# Computed formation energy and maximum atomic spin moment of crystals that contain hafnium

For 16 crystals that contain hafnium, the table reports the formation energy and maximum atomic spin moment. These are calculated values: CP2K was used with PBEsol throughout. Please keep in mind that the mean atomic mass follows from the formula alone and did not come out of the calculations.

```
crystal                formation energy (eV/atom)  mean atomic mass (u)  max. spin moment of an atom (μB)
HfCrCuSe4 (P2/m)                           -0.762                 87.13                             3.188
ZrHf2Cr2N5 (R3m)                           -1.465                 62.22                             2.598
ZrHfVSe6 (P3m1)                            -0.812                 88.28                             2.255
CaHfMn4Si4 (C2/m)                          -0.511                 55.07                             2.124
Hf3Cr2N5 (R-3m)                            -1.535                 70.95                             2.097
HfTi2CrN4 (Cmmm)                           -1.664                 47.78                             1.921
HfVSe4 (Pc)                                -0.812                 90.89                             1.776
HfTiSi (half-Heusler)                       0.448                 84.81                             1.767
HfTi2MoO8 (Cmm2)                           -2.891                 41.51                             1.497
HfRuPb2O6 (I4mm)                           -1.869                 79.00                             1.409
HfTiCr2N2 (Pm)                             -0.979                 59.73                             1.270
HfV3O8 (Pm)                                -2.622                 38.28                             1.244
HfVSn2O8 (Immm)                            -2.245                 49.57                             1.083
ZrHf2VO8 (Pmm2)                            -3.122                 52.26                             1.050
HfTi2WO8 (Cmm2)                            -2.933                 48.84                             0.671
HfTi2NbO8 (Cmm2)                           -3.110                 41.26                             0.255
```

The largest maximum atomic spin moment in the table belongs to HfCrCuSe4, at 3.188 μB. The smallest belongs to HfTi2NbO8, at 0.255 μB. There is a tendency, with some exceptions, for the formation energy to be higher in crystals where the maximum atomic spin moment is larger.

ZrHf2Cr2N5 and HfTiSi go against this tendency. The maximum atomic spin moment of ZrHf2Cr2N5 (2.598 μB) is larger than that of HfTiSi (1.767 μB), yet its formation energy (-1.465 eV/atom) is lower than the formation energy of HfTiSi (0.448 eV/atom). HfTi2CrN4 and HfTiCr2N2 also go against the tendency. Of the two, HfTi2CrN4 has the larger maximum atomic spin moment (1.921 μB versus 1.270 μB), and still its formation energy is lower, with -1.664 eV/atom for HfTi2CrN4 against -0.979 eV/atom for HfTiCr2N2. Among the crystals, 7 contain oxygen. Their mean maximum atomic spin moment is 1.030 μB, compared with 2.111 μB for the others.